Crystals of two elements, calculated Fermi velocity and density of states near the Fermi level

The table below lists the Fermi velocity and density of states near the Fermi level of 9 crystals of two elements, as calculated with LDA in FLEUR. All calculations were performed on structures previously relaxed with r2SCAN. It should be noted that the mean atomic mass is taken from the formula rather than from the calculations.

| crystal | mean Fermi velocity (×10⁵ m/s) | mean atomic mass (u) | DOS within 0.2 eV of the Fermi level (states/eV per atom) |
|---|---|---|---|
| FePd3 (Cu3Au type) | 2.61 | 93.78 | 1.13 |
| Cu3Pt (Fm-3m) | 7.50 | 96.43 | 0.32 |
| HfC2 (P6/mmm) | 8.77 | 67.50 | 0.28 |
| NbS (I4_1md) | 4.52 | 62.48 | 0.58 |
| ZrS (rock salt) | 7.97 | 61.64 | 0.70 |
| HgS (rock salt) | 5.79 | 116.33 | 0.49 |
| Pt3Rh (Cu3Au type) | 3.48 | 172.04 | 1.81 |
| TaN (rock salt) | 9.55 | 97.48 | 0.42 |
| Zr2Cu (I4/mmm) | 4.02 | 82.00 | 0.62 |

Of the crystals listed, Pt3Rh has the highest density of states near the Fermi level, at 1.81 states/eV per atom, and HfC2 the lowest, at 0.28 states/eV per atom. A higher density of states near the Fermi level tends to go with a lower Fermi velocity in this table. ZrS and NbS run against this tendency. Although ZrS has the higher density of states near the Fermi level (0.70 states/eV per atom, compared with 0.58 states/eV per atom for NbS), its Fermi velocity of 7.97 ×10⁵ m/s is higher than the 4.52 ×10⁵ m/s of NbS.